## Distance to the site's neighbours, density of states near the Fermi level, change in volume per atom and substitution energy of platinum-doped crystals

For 7 platinum-doped crystals, the distance to the site's neighbours, density of states near the Fermi level, change in volume per atom and substitution energy below were calculated with PBEsol using Quantum ESPRESSO.

| crystal | crystal structure | defect | mean distance to neighbours (Å) | DOS within 0.4 eV of the Fermi level (states/eV per atom) | change in volume (%) | substitution energy (eV) |
|---|---|---|---|---|---|---|
| LaAl2Ru2B | P4/mmm | Pt-doped, cell of 24 atoms | 2.1302 | 0.40 | 0.3 | −0.34 |
| NiSi2 | fluorite | Pt-doped, cell of 24 atoms | 2.4465 | 0.29 | 2.9 | 0.12 |
| CuRh2Se4 | spinel | Pt-doped, cell of 28 atoms | 2.4968 | 0.41 | 0.7 | 0.15 |
| LiPd | CsCl type | Pt-doped, cell of 32 atoms | 2.5379 | 0.34 | −0.3 | −0.10 |
| Ta2Ni | I4/mcm | Pt-doped, cell of 24 atoms | 2.6403 | 0.89 | 1.8 | −0.59 |
| Rh | fcc | Pt-doped, cell of 27 atoms | 2.6949 | 1.36 | 0.4 | −0.07 |
| NbAl2Ru | I-4m2 | Pt-doped, cell of 32 atoms | 2.7780 | 0.54 | 0.6 | −0.55 |

As a rule, the density of states near the Fermi level is higher where the distance to the site's neighbours is larger. The tendency fails for Pt-doped NiSi2 compared with Pt-doped LaAl2Ru2B: distance to the site's neighbours 2.4465 Å against 2.1302 Å, yet density of states near the Fermi level 0.29 states/eV per atom against 0.40 states/eV per atom, so its density of states near the Fermi level is lower despite its larger distance to the site's neighbours. The distance to the site's neighbours is largest for Pt-doped NbAl2Ru and smallest for Pt-doped LaAl2Ru2B, at 2.7780 Å and 2.1302 Å. The energies given are for neutral defects, taking the pure elements as the source and sink of exchanged atoms.